**Crystals that contain silicon: mean nearest-neighbour distance and density**

For 8 crystals that contain silicon, the following table gives the mean nearest-neighbour distance and density as calculated with SevenNet-l3i5 in SevenNet. The mean atomic mass is given by the formula and is not a calculated result.

| crystal | mean atomic mass (u) | mean nearest-neighbour distance (Å) | density (g/cm³) |
|---|---|---|---|
| Pt3IrSi4 (Pm) | 111.2 | 2.423 | 12.14 |
| NiPtSi (half-Heusler) | 94.0 | 2.397 | 11.04 |
| Hf2Co4Si3Ge (Amm2) | 75.0 | 2.358 | 9.11 |
| WSiC2 (Pm) | 59.0 | 1.913 | 8.40 |
| Ru2SiP (Pmc2_1) | 65.3 | 2.353 | 7.89 |
| Ga2Si2O7 (C2/m) | 28.0 | 1.692 | 4.33 |
| Si2GeC5 (Cm) | 23.6 | 1.757 | 4.03 |
| BeSiAs2 (I-42d) | 46.7 | 2.296 | 4.01 |

The table shows a general tendency for the density to increase along with the mean atomic mass, although not in every case. Compared with WSiC2, Ru2SiP has a higher mean atomic mass, 65.3 u against 59.0 u, but a density that is lower, 7.89 g/cm³ against 8.40 g/cm³. What makes Ru2SiP less dense than WSiC2 is the space its atoms occupy, 13.743 Å³ per atom against 11.655 Å³. This more than compensates for their higher mean mass. Pt3IrSi4 has the highest density in the table, 12.14 g/cm³, and BeSiAs2 has the lowest, 4.01 g/cm³.